### Computed values for crystals of three elements: density and Debye temperature

For 9 crystals of three elements we have calculated the density and Debye temperature with MACE-MPA-0, using MACE 0.3.16, and the results are collected in the following table.

| crystal | structure | density (g/cm³) | elastic Debye temperature (K) |
|---|---|---|---|
| TiAl3N4 | Pm | 3.48 | 730.6 |
| Mg3SeO6 | R-3 | 3.87 | 662.8 |
| LaAlO3 | R-3c | 6.36 | 599.9 |
| TaSi2C3 | P3m1 | 6.38 | 508.8 |
| LaNbC2 | P4/mmm | 7.13 | 481.1 |
| Sr2AlO4 | I4/mmm | 4.72 | 464.2 |
| SrTaO3 | cubic perovskite | 7.85 | 423.7 |
| TiTaMo2 | P4mm | 10.54 | 327.9 |
| Ti6GaPb | Pm-3 | 6.74 | 315.9 |

The density tends to run against the Debye temperature. Crystals whose Debye temperature is higher mostly show a lower density, though not in every case. Exceptions exist, and TaSi2C3 and Sr2AlO4 provide one. Although TaSi2C3 has the higher Debye temperature of the two, 508.8 K against 464.2 K, its density of 6.38 g/cm³ is higher than that of Sr2AlO4, 4.72 g/cm³. The same kind of exception appears when SrTaO3 is set beside Ti6GaPb. Here SrTaO3 has the higher Debye temperature (423.7 K, compared with 315.9 K), and yet its density is higher (7.85 g/cm³, compared with 6.74 g/cm³).